Below are 19 films with (100) faces with their work function and density of states near the Fermi level. All values were calculated with RPBE using SIESTA. The structures used here come from an earlier relaxation with PBEsol.

```
crystal         crystal structure                     film  work function (eV)  DOS within 0.2 eV of the Fermi level (states/eV per atom)
VO2(100)                   rutile                   11.3 Å                5.54                                                       0.42
MgCuS2(100)                  C2/m                   13.3 Å                5.08                                                       0.45
WSnO4(100)                   Cmmm                    6.8 Å                4.79                                                       0.23
NiPtSiGe(100)              Pmn2_1                    7.0 Å                4.46                                                       0.47
W2MoSi6(100)                 C2/m                   11.7 Å                4.33                                                       0.43
HfCoNiSi2(100)              I-4m2                    5.5 Å                4.24                                                       0.98
CoAuSiGe(100)              Pmn2_1                    5.4 Å                4.23                                                       0.64
Al2CuAu(100)               P2_1/m                    6.2 Å                4.08                                                       0.34
In2SbAs(100)                    –  12 Å, As at the surface                4.07                                                       0.44
TaAl3(100)                 I4/mmm                    7.7 Å                4.02                                                       0.50
InSb(100)                       –  12 Å, Sb at the surface                4.02                                                       0.40
Mn2Sb(100)                 P4/nmm                    7.7 Å                3.93                                                       0.90
NbVO4(100)                  I-4m2                    5.8 Å                3.80                                                       0.27
Sr2NbRuO6(100)               I4/m                   11.1 Å                3.55                                                       0.30
TiNbO4(100)                 I-4m2                    7.8 Å                3.53                                                       0.17
HfTiSi2(100)               Pmn2_1                    7.4 Å                3.40                                                       0.57
TaNbC2(100)                  C2/m                   17.8 Å                3.31                                                       0.29
NbMo2(100)                   Fmmm                    4.8 Å                3.15                                                       1.44
Ti2Mo3(100)                  C2/m                    6.3 Å                2.61                                                       1.25
```

NbMo2(100) comes out on top for density of states near the Fermi level with 1.44 states/eV per atom, while TiNbO4(100) sits at the bottom with 0.17 states/eV per atom. Sorting by density of states near the Fermi level doesn't bring the work function into any clear order here.